# Computed density, volume per atom and formation energy of crystals that contain hafnium

Using VASP at the PBE level, we obtain the density, volume per atom and formation energy of 10 crystals that contain hafnium, listed in the table. The column for the mean atomic mass follows from each formula and needs no calculation.

\begin{tabular}{lrrrrr}
\hline
crystal & structure & density (g/cm³) & volume per atom (Å³) & mean atomic mass (u) & formation energy (eV/atom) \\
\hline
HfGe3O8 & Cmmm & 6.90 & 10.5 & 43.7 & -2.03 \\
Zr2HfGeO8 & P-42m & 7.08 & 11.0 & 46.8 & -3.03 \\
ZrHf2TiO8 & P-1 & 7.03 & 12.3 & 52.0 & -3.37 \\
Sr2ZrHfO6 & P4/m & 6.37 & 14.1 & 54.1 & -3.35 \\
Sr2HfRuO6 & P4/mcc & 6.94 & 13.2 & 55.1 & -2.59 \\
HfSn3S4O4 & Cmmm & 5.79 & 17.4 & 60.6 & -1.12 \\
Hf3Nb3CN5 & P3m1 & 10.94 & 11.3 & 74.7 & -1.31 \\
Zr3Hf2NbZn6 & Cmm2 & 8.47 & 18.2 & 93.0 & -0.12 \\
HfTi & C2/m & 9.42 & 20.0 & 113.2 & 0.04 \\
SrHfAu8Sb4 & C2/m & 12.27 & 22.5 & 166.4 & -0.18 \\
\hline
\end{tabular}

The volume per atom and the mean atomic mass tend to move together: where the volume per atom is larger, the mean atomic mass is usually higher too. A case that does not fit is the comparison of Sr2ZrHfO6 (volume per atom 14.1 Å³, mean atomic mass 54.1 u) with Hf3Nb3CN5 (volume per atom 11.3 Å³, mean atomic mass 74.7 u), where the larger volume per atom is accompanied by a lower mean atomic mass. SrHfAu8Sb4 has the largest volume per atom in the table (22.5 Å³), and HfGe3O8 has the smallest volume per atom (10.5 Å³). The mean volume per atom is 13.1 Å³ among the 6 crystals that contain oxygen and 18.0 Å³ among the others.

The method PBE usually gives volumes slightly larger than measured, and so densities slightly too low.